Listed below are 11 crystals that contain gallium together with their mean nearest-neighbour distance, shear modulus and maximum zone-centre phonon frequency without LO shift, as obtained from calculations with PET-OMat-S in UPET 0.3.1. The mean atomic mass is obtained from the formula of each compound and is therefore not an outcome of the calculations.

```
crystal      structure  mean nearest-neighbour distance (Å)  mean atomic mass (u)  shear modulus (GPa)  max. phonon at Γ, no LO shift (cm⁻¹)
Ga3In4Sb7          R3m                                2.765                 108.6                19.77                                   200
AlGa2InSb4          Cm                                2.710                  96.0                24.15                                   297
Lu3Mn3Ga2Si        P-6                                2.703                  95.3                45.56                                   297
Zr2GaSi3          C2/m                                2.602                  56.1                76.10                                   403
Ga2InSbAs2          Cm                                2.554                  87.6                29.49                                   241
GaSb2AsP2           Cm                                2.506                  75.0                10.82                                   351
Y3Sc4GaN8         Pmmm                                2.284                  39.3               114.82                                   655
YSc6GaN8          C2/m                                2.201                  33.8               130.12                                   624
Ga2Fe3Co3C        P4mm                                2.176                  55.1                82.66                                   652
Y4AlGa3N8         P3m1                                2.065                  44.0                43.73                                   707
GaBN2              R3m                                1.659                  27.1               121.24                                  1051
```

- The data suggest an inverse link between maximum zone-centre phonon frequency without LO shift and mean atomic mass, in the sense that a lower mean atomic mass is mostly found together with a higher maximum zone-centre phonon frequency without LO shift.
- Against this tendency, Y4AlGa3N8 has a higher maximum zone-centre phonon frequency without LO shift than YSc6GaN8 (707 cm⁻¹ and 624 cm⁻¹) but a higher mean atomic mass (44.0 u and 33.8 u).
- The 4 crystals that contain nitrogen have a mean maximum zone-centre phonon frequency without LO shift of 759 cm⁻¹, compared with 349 cm⁻¹ for the remaining ones.